### Computed density of states near the Fermi level and work function of films that contain titanium

The table below lists the density of states near the Fermi level and work function of 13 films that contain titanium, calculated with r2SCAN in VASP 6.6.1. Structural relaxation had been done separately, with PBE.

<table>
<tr><th>crystal</th><th>crystal structure</th><th>film</th><th>DOS within 0.2 eV of the Fermi level (states/eV per atom)</th><th>work function (eV)</th></tr>
<tr><td>Ti2SiGe3(100)</td><td>C2</td><td>4.3 Å</td><td>0.713</td><td>4.5</td></tr>
<tr><td>TiNiSi2(100)</td><td>Pmn2_1</td><td>7.6 Å</td><td>0.427</td><td>4.3</td></tr>
<tr><td>TiSb2(101)</td><td>I4/mcm</td><td>11.0 Å</td><td>0.565</td><td>4.3</td></tr>
<tr><td>TiTaSiGe(100)</td><td>Pmmn</td><td>5.4 Å</td><td>0.745</td><td>4.2</td></tr>
<tr><td>Ti2Al3Cu(010)</td><td>Cm</td><td>3.8 Å</td><td>1.013</td><td>4.0</td></tr>
<tr><td>TiSi(100)</td><td>Cmmm</td><td>7.3 Å</td><td>0.627</td><td>3.9</td></tr>
<tr><td>TiMoGe2(010)</td><td>P-6m2</td><td>6.1 Å</td><td>0.870</td><td>3.8</td></tr>
<tr><td>HfTiSi2(010)</td><td>P2_1/m</td><td>7.4 Å</td><td>0.523</td><td>3.8</td></tr>
<tr><td>TiW2(100)</td><td>C2/m</td><td>11.8 Å</td><td>1.001</td><td>3.7</td></tr>
<tr><td>ZrTiC2(11-20)</td><td>R-3m</td><td>4.8 Å</td><td>0.444</td><td>3.7</td></tr>
<tr><td>TiCu(100)</td><td>P4/nmm</td><td>9.4 Å</td><td>0.799</td><td>3.6</td></tr>
<tr><td>Ti4C3N(11-20)</td><td>R-3m</td><td>6.1 Å</td><td>0.452</td><td>3.4</td></tr>
<tr><td>ZrTiN(100)</td><td>Pmn2_1</td><td>6.4 Å</td><td>0.929</td><td>3.0</td></tr>
</table>

Ti2Al3Cu(010) came out with the highest density of states near the Fermi level, 1.013 states/eV per atom. At the other end, TiNiSi2(100) gave 0.427 states/eV per atom. The work function and the density of states near the Fermi level appeared unrelated for this set.